# Elastic constant C11 and Poisson's ratio of crystals of the CsCl type from calculation

The following table reports calculated elastic constant C11 and Poisson's ratio for 13 crystals of the CsCl type, obtained with r2SCAN in VASP 6.6.1.

```
crystal  C11 (GPa)  Poisson's ratio
KI              36            0.291
TaCo           338            0.305
CsCl            37            0.251
TlI             37            0.312
ThP            198            0.339
ScNi           179            0.317
LaCd            58            0.317
CaIn            54            0.240
BaHg            44            0.269
GaNi           200            0.369
CsBr            31            0.247
NbMo           390            0.345
VMo            396            0.376
```

In general, the Poisson's ratio increases with the elastic constant C11, so that a higher elastic constant C11 mostly goes along with a higher Poisson's ratio. This trend is not without exceptions. CaIn has a higher elastic constant C11 than KI (54 GPa against 36 GPa), yet its Poisson's ratio is lower (0.240 against 0.291).

The same kind of exception also holds for TaCo and ScNi, where the elastic constant C11 of TaCo (338 GPa) is higher than that of ScNi (179 GPa), although the Poisson's ratio of TaCo (0.305) is lower than the 0.317 of ScNi. The highest elastic constant C11 in the table belongs to VMo (396 GPa) and the lowest elastic constant C11 to CsBr (31 GPa).